In the table that follows, 9 crystals of space group I4/mmm are listed together with their quasiparticle mass enhancement, Sommerfeld coefficient and maximum lasting d-shell moment, as calculated with PBEsol+DMFT in w2dynamics. Relaxation of the crystal structures had been carried out with r2SCAN before the present calculations were made. The DMFT results are for the paramagnetic state at 600 K. No calculation enters the mean atomic mass, which is fixed by the formula of each crystal.

| crystal | mean atomic mass (u) | mass enhancement | Sommerfeld coefficient γ (mJ/(K²·mol of atoms)) | max. lasting moment of a d shell (μB) |
|---|---|---|---|---|
| Hf2TiC3 | 73 | 1.02 | 0.320 | 0.04 |
| CaCo2Ge2 | 61 | 1.29 | 1.235 | 0.11 |
| Ta2Mo3 | 130 | 1.06 | 1.449 | 0.06 |
| HfCo2Si2 | 71 | 1.23 | 1.483 | 0.13 |
| ZrCo2Si2 | 53 | 1.23 | 1.506 | 0.12 |
| TiCo2Si2 | 44 | 1.26 | 1.548 | 0.16 |
| Ta3Mo2 | 147 | 1.05 | 2.241 | 0.09 |
| AuPd3 | 129 | 1.20 | 4.275 | 0.12 |
| Pt2Rh | 164 | 1.14 | 5.497 | 0.26 |

In general, a larger Sommerfeld coefficient is accompanied by a larger maximum lasting d-shell moment, although the relation is not strict. An exception is provided by Ta3Mo2 and HfCo2Si2. The Sommerfeld coefficient is larger for Ta3Mo2, at 2.241 mJ/(K²·mol of atoms) compared with 1.483 mJ/(K²·mol of atoms), yet the maximum lasting d-shell moment of Ta3Mo2 is smaller, at 0.09 μB compared with 0.13 μB. In the series TiCo2Si2 1.548 mJ/(K²·mol of atoms), ZrCo2Si2 1.506 mJ/(K²·mol of atoms), HfCo2Si2 1.483 mJ/(K²·mol of atoms), in which a single element is replaced by the next one down its group, the Sommerfeld coefficient falls at each step. The values of the Sommerfeld coefficient extend from 0.320 mJ/(K²·mol of atoms), obtained for Hf2TiC3, up to 5.497 mJ/(K²·mol of atoms), obtained for Pt2Rh.